Formation energy, volume per atom and band gap for a set of crystals that contain iodine

Below are the formation energy, volume per atom and band gap of 7 crystals that contain iodine. All values were calculated with PBE+SOC, using SIESTA.

| crystal | structure | formation energy (eV/atom) | volume per atom (Å³) | band gap (eV) |
|---|---|---|---|---|
| CaZnAsI | Pmm2 | −0.7617 | 36.05 | 1.11 |
| CaCdAsI | Pmm2 | −0.7936 | 39.57 | 1.15 |
| CaHgAsI | Pmm2 | −0.8002 | 39.99 | 1.20 |
| CaMgAsI | Pmm2 | −0.9636 | 37.74 | 1.13 |
| NaIF2 | R-3m | −1.7928 | 23.81 | 2.08 |
| K4I3Cl | Pm-3m | −1.8211 | 43.07 | 3.87 |
| K4ICl3 | Pm-3m | −2.0216 | 36.52 | 4.40 |

In the table, K4ICl3 has the largest band gap, at 4.40 eV, and CaZnAsI has the smallest band gap, at 1.11 eV. The formation energy tends to fall as the band gap rises. An exception: CaCdAsI, with a larger band gap than CaMgAsI (1.15 eV against 1.13 eV), has a formation energy of −0.7936 eV/atom, which is higher than the −0.9636 eV/atom of CaMgAsI.